### Calculated surface energy, mean nearest-neighbour distance and ionisation energy of films with (010) faces that contain phosphorus

We calculate surface energy, mean nearest-neighbour distance and ionisation energy for 9 films with (010) faces that contain phosphorus with PBEsol, using VASP, and list them below.

```
crystal,crystal structure,film,surface energy (J/m²),mean nearest-neighbour distance (Å),ionisation energy (eV)
MgSiP2(010),Pna2_1,8.1 Å,0.749,2.2720,5.61
AlGa2AsP2(010),Imm2,3.9 Å,0.686,2.3095,5.49
Ga4InAs2P3(010),Cm,4.0 Å,0.589,2.3374,5.38
AlGa2As2P(010),Imm2,11.9 Å,0.673,2.3825,5.16
Ga3As2P(010),Imm2,5.9 Å,0.755,2.3924,5.18
Al5SbAs3P(010),Cm,6.1 Å,0.826,2.4326,5.26
Ga2In3AsP4(010),Imm2,6.1 Å,0.759,2.4540,4.94
AlIn2As2P(010),Imm2,6.2 Å,0.652,2.5179,5.06
In4SbAsP2(010),Cm,4.3 Å,0.441,2.5447,5.16
```

Sorting by ionisation energy roughly reverses the order by mean nearest-neighbour distance: the higher the ionisation energy, the smaller the mean nearest-neighbour distance, on the whole. Not every pair follows the rule. The ionisation energy of Al5SbAs3P(010) is higher than that of AlGa2As2P(010), 5.26 eV against 5.16 eV, yet its mean nearest-neighbour distance, 2.4326 Å, is larger than that of AlGa2As2P(010), 2.3825 Å. Compare also In4SbAsP2(010) with Ga2In3AsP4(010): the higher ionisation energy belongs to In4SbAsP2(010) at 5.16 eV, against 4.94 eV for Ga2In3AsP4(010), yet In4SbAsP2(010) has the larger mean nearest-neighbour distance, 2.5447 Å against 2.4540 Å. At the top in ionisation energy stands MgSiP2(010) with 5.61 eV, at the bottom Ga2In3AsP4(010) with 4.94 eV.